Using r2SCAN+D3(BJ) in GPAW, Poisson's ratio and Young's modulus were calculated for 7 crystals that contain bromine, and the table gives the results. The column of mean atomic mass follows from the formula alone.

| crystal | mean atomic mass (u) | Poisson's ratio | Young's modulus (GPa) |
|---|---|---|---|
| SnBr4 (P-43m) | 87.7 | 0.221 | 10.0 |
| PBr3 (P6_3) | 67.7 | 0.273 | 10.1 |
| HgBr (I4/mmm) | 140.2 | 0.358 | 20.0 |
| AuBr (P4_2/ncm) | 138.4 | 0.326 | 20.6 |
| CsPbBr3 (cubic perovskite) | 116.0 | 0.310 | 25.3 |
| Li6IBrCl4 (Cmmm) | 32.5 | 0.226 | 52.4 |
| Li3BrCl2 (I4/mmm) | 28.6 | 0.217 | 59.3 |

The mean atomic mass and the Poisson's ratio tend to rise together: a crystal whose mean atomic mass is higher usually has a higher Poisson's ratio. Compare SnBr4 with PBr3: SnBr4 has the higher mean atomic mass, 87.7 u against 67.7 u, and still its Poisson's ratio (0.221) is lower than that of PBr3 (0.273). HgBr shows the highest Poisson's ratio here (0.358), Li3BrCl2 the lowest (0.217).